What you see in the table are the electron affinity and band gap of 9 films that contain indium, calculated with PBEsol using VASP 6.6.1.

| crystal | crystal structure | film | electron affinity (eV) | band gap (eV) |
|---|---|---|---|---|
| GaIn2SbAs2(010) | Imm2 | 19.3 Å | 4.24 | 0.326 |
| AlGaIn2N4(11-20) | R3m | 5.0 Å | 4.52 | 0.533 |
| ScIn2Cu3O6(010) | C2/m | 14.8 Å | 3.71 | 0.688 |
| Ga3In2As3P2(010) | Imm2 | 8.1 Å | 4.12 | 0.790 |
| AlGa3InAs5(010) | Imm2 | 8.1 Å | 4.08 | 0.858 |
| GaIn2AsP2(010) | Imm2 | 12.3 Å | 4.07 | 0.897 |
| Ga3In3As5P(100) | – | 12 Å, P at the surface | 4.17 | 0.917 |
| ScGa2InN4(010) | – | 12 Å, Sc at the surface | 2.51 | 1.017 |
| In2O3(001) | C2/c | 5.3 Å | 5.20 | 1.549 |

The band gap spans from 0.326 eV for GaIn2SbAs2(010) up to 1.549 eV for In2O3(001). If you look for a relation between the band gap and the electron affinity here, you won't find a clear one.